For 10 crystals that contain yttrium, the volume per atom, density of states near the Fermi level and band gap were calculated in SIESTA 5.4.2 with vdW-DF-C09, and the table collects the results.

```
crystal,structure,volume per atom (Å³),DOS within 0.2 eV of the Fermi level (states/eV per atom),band gap (eV)
Y2In,P6_3/mmc,27.247,1.33,0.000
Y3Sc3FeSb2,Amm2,23.518,1.01,0.000
YZrHf2,P-6m2,23.521,0.91,0.000
Y2Mg3Cd5,Amm2,23.668,0.54,0.000
YGa2,P6/mmm,20.374,0.44,0.000
YIn3,Cu3Au type,24.042,0.44,0.000
YInAu2,Heusler,20.526,0.40,0.000
LuYGa2In4,Pmm2,22.039,0.40,0.000
KYNb2O6,I-42m,12.432,0.38,0.000
YAl2Si2,P-3m1,19.898,0.33,0.000
```

On the whole, the density of states near the Fermi level rose with the volume per atom, though not in every case. A counterexample was YIn3 compared with Y3Sc3FeSb2. Its volume per atom of 24.042 Å³ exceeded the 23.518 Å³ of Y3Sc3FeSb2, but its density of states near the Fermi level of 0.44 states/eV per atom was lower than the 1.01 states/eV per atom of Y3Sc3FeSb2.